Listed below are 14 crystals that contain palladium with their elastic constant C13, elastic constant C12 and Debye temperature, as computed with MACE-MPA-0 in MACE.

```json
[
  {"crystal": "Ti4CuPd (P4/mmm)", "C13 (GPa)": 81.64, "C12 (GPa)": 59.1, "elastic Debye temperature (K)": 242.3},
  {"crystal": "PdPt3Sb8 (R-3)", "C13 (GPa)": 64.70, "C12 (GPa)": 58.2, "elastic Debye temperature (K)": 241.3},
  {"crystal": "CuPdSnBi (P3m1)", "C13 (GPa)": 52.68, "C12 (GPa)": 72.2, "elastic Debye temperature (K)": 179.2},
  {"crystal": "Co4Ag3Pd (R-3m)", "C13 (GPa)": 76.76, "C12 (GPa)": 133.7, "elastic Debye temperature (K)": 333.2},
  {"crystal": "FeNiPd2 (P4/mmm)", "C13 (GPa)": 140.96, "C12 (GPa)": 137.8, "elastic Debye temperature (K)": 391.3},
  {"crystal": "FeNiPdPt (P4/mmm)", "C13 (GPa)": 161.68, "C12 (GPa)": 154.7, "elastic Debye temperature (K)": 369.5},
  {"crystal": "MgGa6Pd (P4/mmm)", "C13 (GPa)": 56.20, "C12 (GPa)": 46.5, "elastic Debye temperature (K)": 139.0},
  {"crystal": "CoNi6Pd (P4/mmm)", "C13 (GPa)": 166.94, "C12 (GPa)": 164.3, "elastic Debye temperature (K)": 470.6},
  {"crystal": "CoNi2Pd (R3m)", "C13 (GPa)": 114.23, "C12 (GPa)": 147.9, "elastic Debye temperature (K)": 445.7},
  {"crystal": "Ni2PdPt (P4mm)", "C13 (GPa)": 176.30, "C12 (GPa)": 118.7, "elastic Debye temperature (K)": 345.3},
  {"crystal": "K2PdF4 (I4/mmm)", "C13 (GPa)": 26.35, "C12 (GPa)": 22.6, "elastic Debye temperature (K)": 270.5},
  {"crystal": "FeNi4Pd2Pt (P4mm)", "C13 (GPa)": 165.98, "C12 (GPa)": 162.9, "elastic Debye temperature (K)": 382.2},
  {"crystal": "PdS (P4_2/mmc)", "C13 (GPa)": 94.40, "C12 (GPa)": 48.4, "elastic Debye temperature (K)": 243.1},
  {"crystal": "BaLiPdH3 (P6_3/mmc)", "C13 (GPa)": 13.75, "C12 (GPa)": 39.6, "elastic Debye temperature (K)": 246.6}
]
```

A higher elastic constant C13 tends to accompany a higher elastic constant C12, though not in every case. Contrary to this tendency, the elastic constant C12 of Ni2PdPt (118.7 GPa) is lower than that of FeNiPdPt (154.7 GPa), even though the elastic constant C13 of Ni2PdPt (176.30 GPa) is higher than that of FeNiPdPt (161.68 GPa). The tendency is also not followed by PdS relative to CuPdSnBi: with a higher elastic constant C13 (94.40 GPa as opposed to 52.68 GPa), PdS has a lower elastic constant C12 (48.4 GPa as opposed to 72.2 GPa). The elastic constant C12 is highest for CoNi6Pd, at 164.3 GPa, and lowest for K2PdF4, at 22.6 GPa. Averaged over the 6 crystals that contain nickel, the elastic constant C12 is 147.7 GPa. Over the other crystals it is 60.0 GPa.